### The volume per atom, minimum direct gap, lattice parameter c and density of crystals of space group Cmmm that contain oxygen

Here are the volume per atom, minimum direct gap, lattice parameter c and density I calculated for 7 crystals of space group Cmmm that contain oxygen, using PW91 as implemented in VASP 6.6.1.

| crystal | volume per atom (Å³) | minimum direct gap (eV) | c (Å) | density (g/cm³) |
|---|---|---|---|---|
| W2MoO9 | 15.36 | 1.001 | 3.8312 | 5.47 |
| TiSiO4 | 9.34 | 1.061 | 2.8054 | 4.14 |
| SiGeO4 | 8.92 | 2.588 | 2.8127 | 5.11 |
| ZrSiO4 | 10.53 | 1.406 | 2.9838 | 4.82 |
| GeSnO4 | 11.20 | 0.608 | 3.0915 | 6.31 |
| SnSiO4 | 10.21 | 1.834 | 2.9798 | 5.72 |
| MoTe2O9 | 14.95 | 1.361 | 3.8229 | 4.58 |

The lattice parameter c and the volume per atom broadly go together here, so that a larger lattice parameter c usually comes with a larger volume per atom. SiGeO4 and TiSiO4 go against the trend. With a lattice parameter c of 2.8127 Å, SiGeO4 lies above TiSiO4 at 2.8054 Å, while its volume per atom is smaller, at 8.92 Å³ against 9.34 Å³.

The mean volume per atom is 9.75 Å³ for the 4 crystals that contain silicon and 13.84 Å³ for all the others. W2MoO9 comes out with the largest volume per atom in the table (15.36 Å³), and SiGeO4 with the smallest volume per atom (8.92 Å³).